### Fermi velocity and density of states near the Fermi level of crystals that contain vanadium

For 13 crystals that contain vanadium, we calculate the Fermi velocity and density of states near the Fermi level with LDA (VWN), running the calculations in FLEUR MaX-R8.1, and collect the results in the table below. The atomic positions and cell shapes are relaxed beforehand with PBE. One column, the mean atomic mass, stands apart: the formula determines it, not the calculations.

| crystal | mean atomic mass (u) | mean Fermi velocity (×10⁵ m/s) | DOS within 0.2 eV of the Fermi level (states/eV per atom) |
|---|---|---|---|
| TiVC2 (R-3m) | 31 | 4.03 | 0.422 |
| VC (rock salt) | 31 | 4.62 | 0.570 |
| VN (rock salt) | 32 | 4.41 | 0.857 |
| VN (zinc blende) | 32 | 2.32 | 1.053 |
| VP (NiAs type) | 41 | 2.35 | 0.656 |
| ZrVC2 (R-3m) | 42 | 3.91 | 0.458 |
| NbVSiC (P4/mmm) | 46 | 4.28 | 0.670 |
| VNi2 (Immm) | 56 | 3.35 | 0.899 |
| TaVC2 (R-3m) | 64 | 4.79 | 0.422 |
| TaVSiC (R3m) | 68 | 3.48 | 0.904 |
| VRu (CsCl type) | 76 | 2.90 | 1.649 |
| VAg3 (Cu3Au type) | 94 | 3.26 | 0.760 |
| YHf2V (Pmm2) | 124 | 2.12 | 1.195 |

Where the density of states near the Fermi level is higher, the Fermi velocity tends to be lower. Compare TaVSiC with VP. The density of states near the Fermi level is higher for TaVSiC, 0.904 states/eV per atom against 0.656 states/eV per atom, and still the Fermi velocity of TaVSiC is higher: 3.48 ×10⁵ m/s against 2.35 ×10⁵ m/s. VN (rock salt) likewise defies the tendency when set against ZrVC2. Its density of states near the Fermi level reaches 0.857 states/eV per atom, while ZrVC2 stops at 0.458 states/eV per atom. Yet the Fermi velocity of VN (rock salt), 4.41 ×10⁵ m/s, is higher than that of ZrVC2, 3.91 ×10⁵ m/s. The mean Fermi velocity reaches 4.19 ×10⁵ m/s in the 6 crystals that contain carbon and 2.96 ×10⁵ m/s in the remaining crystals.